**Table of formation energy and density of states near the Fermi level for crystals that contain vanadium**

The following table holds the formation energy and density of states near the Fermi level of 9 crystals that contain vanadium. The values come from calculations in VASP 6.6.1 with PBEsol. The mean atomic mass follows from the chemical formula and is not a result of the calculations.

| crystal | structure | formation energy (eV/atom) | DOS within 0.2 eV of the Fermi level (states/eV per atom) | mean atomic mass (u) |
|---|---|---|---|---|
| ZrVMoN3 | I4mm | -1.090 | 0.4 | 47 |
| ZrVGe2 | P4/mmm | -0.256 | 0.8 | 72 |
| V2InAgO6 | P4/mmm | -1.709 | 0.4 | 42 |
| Ti3VS6 | R-3 | -1.413 | 0.6 | 39 |
| V4N | Pm-3m | -0.553 | 1.2 | 44 |
| VMnP2Br2 | Pm | -0.362 | 0.7 | 55 |
| Ti2Nb2VN5 | I4mm | -1.493 | 0.5 | 40 |
| HfV3N4 | Pm-3m | -1.309 | 0.8 | 48 |
| CaVPbO4 | I4mm | -2.287 | 0.3 | 52 |

Crystals with a higher formation energy tend to have a higher density of states near the Fermi level. Compared with Ti3VS6, ZrVMoN3 has a higher formation energy (-1.090 eV/atom against -1.413 eV/atom) but a density of states near the Fermi level that is lower (0.4 states/eV per atom against 0.6 states/eV per atom). This pair runs against the tendency. Of all entries, V4N has the highest density of states near the Fermi level (1.2 states/eV per atom) and CaVPbO4 the lowest density of states near the Fermi level (0.3 states/eV per atom).

Whether each of these crystals can be made is not settled by such calculations, and some of them exist only on paper.